## Crystals of space group Cm: band gap and volume per atom

The values of band gap and volume per atom in the table come from PBE+D3(BJ) calculations in SIESTA on 17 crystals of space group Cm.

| crystal | band gap (eV) | volume per atom (Å³) |
|---|---|---|
| LuAlGa2O6 | 2.56 | 11.7 |
| Ga3InO6 | 1.53 | 11.8 |
| MgZn6CdO8 | 0.93 | 12.6 |
| Si8Ge3C3 | 0.00 | 16.4 |
| Al2Ga2As3N | 0.00 | 19.8 |
| Mg2Zn2Cd2S5O | 1.36 | 20.7 |
| Al5Ga3SbP7 | 0.48 | 21.5 |
| Ga8SbP7 | 0.39 | 21.5 |
| GaAlAs2 | 1.11 | 23.3 |
| SnSeS | 0.64 | 24.6 |
| Al2Ga2SbAs3 | 0.76 | 24.7 |
| AlGaInSe2S | 1.14 | 25.3 |
| Ga4TeSe3 | 0.53 | 26.0 |
| In7SbAs2P4 | 0.00 | 28.0 |
| Cd3TeSeS | 0.60 | 29.6 |
| MgZn2CdTe4 | 1.45 | 30.7 |
| ZnIn2Te3Se | 0.58 | 32.2 |

Sorting by the volume per atom leaves the band gap without any clear pattern. ZnIn2Te3Se shows the largest volume per atom in the table (32.2 Å³), while LuAlGa2O6 shows the smallest (11.7 Å³). The band gaps from PBE+D3(BJ) typically underestimate the measured ones.